### Calculated net spin moments per atom for crystals that contain palladium

Below you'll find net spin moments per atom for 8 crystals that contain palladium. These are calculated values (r2SCAN, run in VASP). The structures themselves come from an earlier relaxation with PBE+U, not with the method used here. The mean atomic mass column comes straight from the formula, not from the calculations.

```
crystal            net moment per atom (μB)  mean atomic mass (u)
KNiPdF5 (Imma)                         0.00                    37
RbNiPdF5 (Imma)                        0.00                    43
CoAg2PdF7 (Imma)                       0.25                    47
VPd2O4 (P4_2/mbc)                      0.00                    47
Rb2MnPd3O6 (R-3m)                      0.00                    53
Fe2Pd3PtO8 (P-1)                       0.69                    54
Ba3MnPdO6 (R-3c)                       0.46                    61
Tl2FePdF7 (Imma)                       0.27                    64
```

Going up in net spin moment per atom, the mean atomic mass mostly goes up as well: a larger net spin moment per atom tends to come with a higher mean atomic mass. One exception is Fe2Pd3PtO8 compared with Tl2FePdF7: the net spin moment per atom of Fe2Pd3PtO8 is larger (0.69 μB against 0.27 μB), but its mean atomic mass is lower, at 54 u against 64 u.